**Table of lattice parameter a, density of states near the Fermi level and density for crystals of space group Pm-3n**

9 crystals of space group Pm-3n listed. Their lattice parameter a, density of states near the Fermi level and density were calculated with AM05, run in VASP. Mean atomic mass was taken from the chemical formula. No calculation involved.

| crystal | a (Å) | DOS within 0.2 eV of the Fermi level (states/eV per atom) | mean atomic mass (u) | density (g/cm³) |
|---|---|---|---|---|
| Ti | 5.116 | 2.43 | 47.9 | 4.75 |
| V3Si | 4.648 | 1.51 | 45.2 | 5.98 |
| Nb3Al | 5.158 | 1.55 | 76.4 | 7.40 |
| Nb | 5.253 | 1.45 | 92.9 | 8.51 |
| TiMo3 | 4.980 | 0.92 | 83.9 | 9.03 |
| NbMo3 | 5.052 | 0.76 | 95.2 | 9.80 |
| TaMo3 | 5.048 | 0.76 | 117.2 | 12.10 |
| Ta | 5.248 | 1.02 | 180.9 | 16.63 |
| W | 5.003 | 0.30 | 183.8 | 19.50 |

Largest value of density of states near the Fermi level is for Ti (2.43 states/eV per atom). Smallest is for W (0.30 states/eV per atom). Where the density of states near the Fermi level is higher, the density is mostly lower. Ta and NbMo3 go against this. Density of states near the Fermi level: 1.02 states/eV per atom for Ta, 0.76 states/eV per atom for NbMo3. Density: 16.63 g/cm³ for Ta, 9.80 g/cm³ for NbMo3. So Ta has the higher density of states near the Fermi level but the higher density. Mean density of states near the Fermi level for the 3 crystals that contain molybdenum: 0.81 states/eV per atom. For the rest: 1.38 states/eV per atom.